This section reports the effective hole mass and band gap of 10 crystals of four elements. The values were calculated with VASP, using mBJ. The geometries were taken from an earlier relaxation with PBEsol. Unlike the other columns, the mean atomic mass is obtained directly from the composition.

| crystal | hole mass (mₑ) | mean atomic mass (u) | band gap (eV) |
|---|---|---|---|
| In4SbAs2P (Pmm2) | 0.1 | 95.23 | 0.40 |
| Al5GaSb3As3 (Pm) | 0.2 | 66.22 | 1.26 |
| Al3InSb2As2 (Pm) | 0.3 | 73.64 | 1.30 |
| ZnBeTeSe (P3m1) | 0.4 | 70.24 | 2.56 |
| ZnPbTeSe (P3m1) | 0.5 | 119.79 | 1.14 |
| Al2GaB3N6 (Cm) | 0.7 | 20.01 | 4.43 |
| NaLiAs2Se4 (Cm) | 0.7 | 61.96 | 0.71 |
| YScBi2O6 (R3) | 0.8 | 64.78 | 3.29 |
| KCu6AgO4 (R-3m) | 0.9 | 49.35 | 1.20 |
| YGaCu2O4 (P-3m1) | 4.9 | 43.71 | 0.97 |

An inverse relation between mean atomic mass and effective hole mass is observed: a higher mean atomic mass mostly goes with a smaller effective hole mass. This does not hold for ZnPbTeSe compared with Al5GaSb3As3. With a higher mean atomic mass, 119.79 u versus 66.22 u, ZnPbTeSe nonetheless has a larger effective hole mass, 0.5 mₑ versus 0.2 mₑ.